Density of states near the Fermi level, degree of spin polarisation near the Fermi level and maximum atomic spin moment of crystals that contain cobalt

The values below are calculated, not measured. They give the density of states near the Fermi level, degree of spin polarisation near the Fermi level and maximum atomic spin moment of 6 crystals that contain cobalt, from r2SCAN+rVV10 runs in VASP. The structures used here come from an earlier relaxation with LDA. Note one point about the mean atomic mass. It is taken from the formula, not calculated.

| crystal | DOS within 0.2 eV of the Fermi level (states/eV per atom) | degree of spin polarisation (%) | max. spin moment of an atom (μB) | mean atomic mass (u) |
|---|---|---|---|---|
| MnFeCo3Pd3 (Pmmm) | 0.634 | 55.88 | 3.511 | 76 |
| MnFeCo3Pt3 (Pmmm) | 0.729 | 37.27 | 3.398 | 109 |
| MnFeCo3Ni3 (Pmmm) | 0.705 | 49.67 | 3.121 | 58 |
| Fe3CoNiPd (Amm2) | 0.737 | 65.86 | 2.967 | 65 |
| CrCoAs (P4/nmm) | 0.852 | 59.81 | 2.595 | 62 |
| CoPd (R-3m) | 0.961 | 75.01 | 2.057 | 83 |

Crystals with a larger maximum atomic spin moment mostly have a lower degree of spin polarisation near the Fermi level. There are exceptions. MnFeCo3Pt3 and MnFeCo3Pd3 are a counterexample. With 3.511 μB against 3.398 μB, MnFeCo3Pd3 has the larger maximum atomic spin moment. But its degree of spin polarisation near the Fermi level is higher: 55.88 %, against 37.27 % for MnFeCo3Pt3. CoPd has the highest degree of spin polarisation near the Fermi level in the table, 75.01 %. MnFeCo3Pt3 has the lowest, 37.27 %.